Here we look at 8 crystals of space group Pnnm. For each one, the lattice parameter c, volume per atom, density and band gap were computed with r2SCAN+D4, using the unnamed plane-wave code, and the results are collected in the table.

```json
[
  {"crystal": "InSe", "c (Å)": 4.13, "volume per atom (Å³)": 26.77, "density (g/cm³)": 6.011, "band gap (eV)": 1.1},
  {"crystal": "GaSe", "c (Å)": 3.82, "volume per atom (Å³)": 25.77, "density (g/cm³)": 4.791, "band gap (eV)": 1.6},
  {"crystal": "AlSe", "c (Å)": 3.81, "volume per atom (Å³)": 26.25, "density (g/cm³)": 3.352, "band gap (eV)": 1.9},
  {"crystal": "GaS", "c (Å)": 3.64, "volume per atom (Å³)": 22.11, "density (g/cm³)": 3.822, "band gap (eV)": 2.3},
  {"crystal": "CaI2", "c (Å)": 4.59, "volume per atom (Å³)": 40.95, "density (g/cm³)": 3.973, "band gap (eV)": 3.9},
  {"crystal": "CaBr2", "c (Å)": 4.31, "volume per atom (Å³)": 32.45, "density (g/cm³)": 3.410, "band gap (eV)": 5.1},
  {"crystal": "CaCl2", "c (Å)": 4.14, "volume per atom (Å³)": 27.62, "density (g/cm³)": 2.224, "band gap (eV)": 6.1},
  {"crystal": "CaF2", "c (Å)": 3.56, "volume per atom (Å³)": 15.74, "density (g/cm³)": 2.746, "band gap (eV)": 7.6}
]
```

Sort the rows by lattice parameter c and the volume per atom mostly climbs along with it, so a larger lattice parameter c usually means a larger volume per atom. The trend breaks for GaSe and AlSe: GaSe has a larger lattice parameter c (3.82 Å, against 3.81 Å for AlSe), but the volume per atom of GaSe is smaller, at 25.77 Å³ against 26.25 Å³.